Table of density of states near the Fermi level, Fermi velocity, Debye temperature and Poisson's ratio for crystals that contain nickel

This entry recorded the density of states near the Fermi level, Fermi velocity, Debye temperature and Poisson's ratio of 15 crystals that contain nickel. All values were calculated at the PBE level with the unnamed plane-wave code.

| crystal | structure | DOS within 0.2 eV of the Fermi level (states/eV per atom) | mean Fermi velocity (×10⁵ m/s) | elastic Debye temperature (K) | Poisson's ratio |
|---|---|---|---|---|---|
| Zn2NiCu | Pmmm | 0.4 | 6.6 | 321.2 | 0.355 |
| MnAlNiSi | F-43m | 0.5 | 2.6 | 557.2 | 0.301 |
| TiAlNi2 | Heusler | 0.9 | 2.9 | 461.1 | 0.326 |
| NiSi2 | fluorite | 0.3 | 6.9 | 448.4 | 0.351 |
| NiSi | Pmmn | 0.3 | 5.7 | 479.3 | 0.330 |
| Al2NiRu | Heusler | 0.4 | 4.3 | 499.6 | 0.296 |
| Zn2NiPd | Pmmm | 0.3 | 7.9 | 352.8 | 0.322 |
| NiRu3 | P-6m2 | 1.0 | 4.0 | 497.0 | 0.278 |
| NiPtSn2 | P-3m1 | 0.5 | 8.0 | 259.7 | 0.326 |
| Al2CoNi | Heusler | 0.6 | 4.2 | 523.4 | 0.294 |
| Ni2AuSn | P4/mmm | 0.6 | 3.6 | 251.1 | 0.373 |
| NiPtW2 | Pmmm | 0.8 | 3.5 | 318.3 | 0.344 |
| NiSnPF | P4/mmm | 1.1 | 2.3 | 286.8 | 0.313 |
| Ni3Ru | R-3m | 1.7 | 2.4 | 478.2 | 0.293 |
| Ni3Pt | Cu3Au type | 1.6 | 2.4 | 390.6 | 0.306 |

A higher Poisson's ratio mostly went together with a lower Debye temperature. Compared with NiSnPF, NiSi2 had a higher Poisson's ratio, 0.351 against 0.313, but a higher Debye temperature, 448.4 K against 286.8 K, contrary to the tendency. The Debye temperature ranged from 251.1 K for Ni2AuSn to 557.2 K for MnAlNiSi. Taken separately, the 3 crystals that contain tin averaged 265.9 K in Debye temperature, while the others averaged 443.9 K.